### Calculated shear modulus, volume per atom and Debye temperature for crystals that contain carbon

Below are the shear modulus, volume per atom and Debye temperature of 7 crystals that contain carbon. None of these numbers are measured. They come from r2SCAN calculations done in the unnamed plane-wave code.

\begin{tabular}{lrrrr}
\hline
crystal & structure & shear modulus (GPa) & volume per atom (Å³) & elastic Debye temperature (K) \\
\hline
Zr2InC & P6\_3/mmc & 89.81 & 18.4 & 447.3 \\
Ge5C3 & P-43m & 108.49 & 14.4 & 585.7 \\
GeC & P3m1 & 162.86 & 11.9 & 753.5 \\
TaNbC2 & P4/nmm & 217.98 & 11.2 & 654.4 \\
SiC & P-6m2 & 171.90 & 10.9 & 1109.6 \\
MoC & NiAs type & 222.55 & 10.5 & 769.2 \\
Ni2BC & Amm2 & 53.36 & 8.0 & 456.3 \\
\hline
\end{tabular}

At the top end of the shear modulus column sits MoC with 222.55 GPa. At the bottom end sits Ni2BC with 53.36 GPa. In most cases, a crystal whose Debye temperature is higher also has a shear modulus that is higher. An example that does not fit is GeC against TaNbC2: 753.5 K against 654.4 K in Debye temperature, but 162.86 GPa against 217.98 GPa in shear modulus, so the shear modulus of GeC is lower.